Calculated shear modulus and elastic constant C44 of crystals that contain tin

The shear modulus and elastic constant C44 of 13 crystals that contain tin were calculated with UPET at the PET-OMAD-S level and are collected in the table. Some of these crystals exist only on paper, and calculations of this sort do not show which of them can be made.

```
crystal     structure  shear modulus (GPa)  C44 (GPa)
TiSn5N8         F-43m                  100      116.4
SnO2             Pa-3                  101      108.3
RhSn        NiAs type                   33       95.5
HfAgSn          P-62m                   28       52.9
Mg4Si3SnN8        R3m                   69       52.3
InCuSn2P4         I-4                   31       42.2
GeSnTeS           R3m                   24       35.5
GeSnTeSe          R3m                   24       33.1
Cu2GeSnP4         I-4                   20       28.9
Cd3SnS4        P4/mmm                   31       25.0
Sn2SeS3          R-3m                   26       23.1
SnAs        rock salt                   29       20.6
SnPb2C           P3m1                    8        1.8
```

In most cases a crystal with a higher elastic constant C44 also has a higher shear modulus. One exception is GeSnTeS, whose elastic constant C44 of 35.5 GPa is higher than the 20.6 GPa of SnAs, whilst its shear modulus, 24 GPa, is lower than 29 GPa.

At the top end, SnO2 reaches a shear modulus of 101 GPa, and at the bottom end SnPb2C has 8 GPa. HfAgSn and Mg4Si3SnN8 have nearly the same elastic constant C44 (52.9 GPa and 52.3 GPa) but clearly different shear moduli (28 GPa and 69 GPa).